### Calculated volume per atom and formation energy of crystals that contain gold

For 9 crystals that contain gold, the volume per atom and formation energy were calculated with PBE+D3(BJ), using GPAW, and are summarised in the table.

| crystal | structure | volume per atom (Å³) | formation energy (eV/atom) |
|---|---|---|---|
| AuBiTe2 | P3m1 | 32.526 | 0.0860 |
| GaAuSe2 | P-6m2 | 26.840 | 0.0505 |
| AuBiSe2 | P3m1 | 28.775 | 0.0376 |
| Au5HI4 | I4/mmm | 30.951 | 0.0140 |
| AuBiS2 | P3m1 | 26.551 | -0.0141 |
| CuAuIBr | P3m1 | 25.941 | -0.1450 |
| GaAuS2 | P4/nmm | 17.554 | -0.3178 |
| AuBiO2 | P3m1 | 17.869 | -0.3307 |
| ScAuCl4 | C2/m | 25.822 | -1.4302 |

A general tendency is seen: as the formation energy becomes higher, the volume per atom mostly becomes larger too. The tendency does not hold for GaAuSe2 compared with Au5HI4. With formation energy values of 0.0505 eV/atom and 0.0140 eV/atom, their volumes per atom are 26.840 Å³ and 30.951 Å³, so the volume per atom of GaAuSe2 is smaller.